Volume per atom and net spin moment per atom outside the frozen 4f shells of crystals that contain carbon

For 8 crystals that contain carbon, the volume per atom and net spin moment per atom outside the frozen 4f shells given here were computed at the PBE level using VASP 6.6.1. The mean atomic mass is not a calculated result but follows directly from the chemical formula.

```
crystal     structure  volume per atom (Å³)  net moment per atom, without frozen 4f (μB)  mean atomic mass (u)
Er3Fe7C2     P6_3/mmc                  13.1                                         0.82                    76
ErFe2SiC         Cmcm                  12.9                                         0.00                    64
TmMn2C2          Fddd                  11.3                                         0.07                    61
PrCrC2           P4_1                  14.2                                         0.50                    54
ErFe3BC2     P6_3/mmc                  11.0                                         0.37                    53
Ho2Mn9B4C2     P6/mmm                  11.8                                         0.91                    52
SmVB3C           Pbam                  10.1                                         0.00                    41
PrCoB3C          Pbam                  10.2                                         0.00                    41
```

In general, the volume per atom rises with the mean atomic mass, though not in every case. ErFe2SiC and PrCrC2 run counter to this tendency. ErFe2SiC has the higher mean atomic mass of the two, 64 u against 54 u, but a smaller volume per atom, 12.9 Å³ against 14.2 Å³.